Please find below the surface energy and mean nearest-neighbour distance of 8 films that contain silicon, which I calculated with Tersoff in LAMMPS.

| crystal | crystal structure | film | surface energy (J/m²) | mean nearest-neighbour distance (Å) |
|---|---|---|---|---|
| SiO2(010) | Cc | 13.1 Å | 1.6 | 1.63 |
| Si2C3(001) | C2/m | 4.2 Å | 2.0 | 1.67 |
| SiC2(11-20) | P3m1 | 7.4 Å | 1.4 | 1.68 |
| Si2C(010) | C2/m | 6.5 Å | 1.6 | 1.73 |
| SiC(100) | Pmma | 6.0 Å | 1.0 | 1.76 |
| Si3C(100) | Fmm2 | 8.5 Å | 1.6 | 1.90 |
| Si5C(100) | Imm2 | 7.1 Å | 1.2 | 2.00 |
| Si7C(11-20) | P3m1 | 9.1 Å | 0.8 | 2.16 |

The mean nearest-neighbour distance is largest for Si7C(11-20) and smallest for SiO2(010), at 2.16 Å and 1.63 Å. There is a general tendency for the surface energy to be lower where the mean nearest-neighbour distance is larger. This does not hold for Si3C(100) and SiC2(11-20). The mean nearest-neighbour distance of Si3C(100) is larger, at 1.90 Å against 1.68 Å, but its surface energy is higher, at 1.6 J/m² against 1.4 J/m².